For 6 nickel vacancies, unnamed-code calculations at the r2SCAN level give the outward shift of the neighbours, defect formation energy and maximum gap near the Fermi level shown below.

```
crystal      crystal structure                        defect  mean outward shift of neighbours (Å)  defect formation energy (eV)  max. gap near the Fermi level (eV)
Zr3Ni3Sb4                I-43d  Ni vacancy, cell of 39 atoms                                  −0.1                           1.2                                0.26
ZrHf2Ni4Sb4              I-42m  Ni vacancy, cell of 32 atoms                                   0.0                           1.3                                0.56
HfNiGe            half-Heusler  Ni vacancy, cell of 23 atoms                                  −0.1                           1.7                                0.23
MnNiHO3                 Cmc2_1  Ni vacancy, cell of 23 atoms                                   0.1                           2.5                                0.69
Na2NiO2                   Immm  Ni vacancy, cell of 34 atoms                                   0.3                           3.3                                1.18
NiWO4                     P2/c  Ni vacancy, cell of 23 atoms                                   0.1                           4.8                                1.37
```

Of all entries, the Ni vacancy in NiWO4 has the largest maximum gap near the Fermi level (1.37 eV) and the Ni vacancy in HfNiGe the smallest (0.23 eV). A larger outward shift of the neighbours tends to go with a larger maximum gap near the Fermi level.

Compare the Ni vacancy in Na2NiO2 with the Ni vacancy in NiWO4. With 0.3 Å, the Ni vacancy in Na2NiO2 has the larger outward shift of the neighbours (against 0.1 Å), yet its maximum gap near the Fermi level of 1.18 eV is smaller than the 1.37 eV of the Ni vacancy in NiWO4. The 3 crystals that contain oxygen have a mean maximum gap near the Fermi level of 1.08 eV. The others average 0.35 eV.